Change in volume per atom and distance to the site's neighbours of point defects in crystals that contain silicon

The following table covers 14 point defects in crystals that contain silicon and gives their change in volume per atom and distance to the site's neighbours as calculated with PBE in GPAW 26.7.0.

| crystal | crystal structure | defect | change in volume (%) | mean distance to neighbours (Å) |
|---|---|---|---|---|
| SiC | P6_3mc | Sb-doped, cell of 48 atoms | 1.82 | 2.07 |
| Cd4SiSnO8 | F-43m | 25% In | 1.18 | 2.28 |
| Si5Ge7 | P3m1 | 14.3% As | 1.07 | 2.47 |
| Pt4Si3Ge | Pm | 16.7% In | 3.39 | 2.78 |
| Ti2Si3C5 | P3m1 | Sc-doped, cell of 30 atoms | 1.34 | 2.16 |
| MoSiGe | I4mm | 20% W | 0.14 | 2.68 |
| SiGe2Sn | P3m1 | As-doped, cell of 36 atoms | 0.61 | 2.62 |
| BaSi2 | P4_132 | Zn-doped, cell of 24 atoms | 0.41 | 2.50 |
| Si3Ge4Sn | Amm2 | Bi-doped, cell of 32 atoms | 2.89 | 2.75 |
| Si2Ge | P3m1 | In-doped, cell of 24 atoms | 1.94 | 2.55 |
| NiRuSi2 | Pmn2_1 | 25% Al | 2.09 | 2.54 |
| HfCo2Si2 | I4/mmm | Sc-doped, −1.5% biaxial strain in the (001) plane, cell of 25 atoms | 0.06 | 2.96 |
| Si6SnC | P-42m | 8.33% In | 3.61 | 2.56 |
| ScNiSi | Pnma | 25% Hf | -0.28 | 2.98 |

The change in volume per atom ranges from -0.28 % for ScNiSi with 25% Hf up to 3.61 % for Si6SnC with 8.33% In. The table shows no clear relation between the change in volume per atom and the distance to the site's neighbours.